## Crystals that contain sulfur and their band gaps

The following table contains calculated values: the band gaps of 8 crystals that contain sulfur, obtained with LDA in FLEUR MaX-R8.1. All structures were first relaxed with PBEsol, and the calculations were then performed on them. Unlike the other columns, the mean atomic mass is not calculated but taken from the formula.

| crystal | mean atomic mass (u) | band gap (eV) |
|---|---|---|
| MgZnSi2S6 (P1) | 33.8 | 2.5 |
| MgZn2S3 (P3m1) | 41.9 | 2.1 |
| Ga2TeS2 (I4_1md) | 66.2 | 1.9 |
| Mg2Zn2SeS3 (P3m1) | 44.3 | 1.7 |
| Pb3Te2S (P-3m1) | 151.5 | 0.4 |
| Cd2TeS (P4/mmm) | 96.1 | 0.0 |
| Cd4S3O (Pm-3m) | 70.2 | 0.0 |
| Ag2HgSnSe3S (Cm) | 100.5 | 0.0 |

A mean band gap of 2.1 eV is found for the 3 crystals that contain zinc, compared with 0.5 eV for the rest. As the mean atomic mass increases, the band gap mostly decreases. Compare Pb3Te2S with Cd2TeS. The mean atomic mass is higher for Pb3Te2S (151.5 u, against 96.1 u), while the band gap of Pb3Te2S is larger (0.4 eV, against 0.0 eV).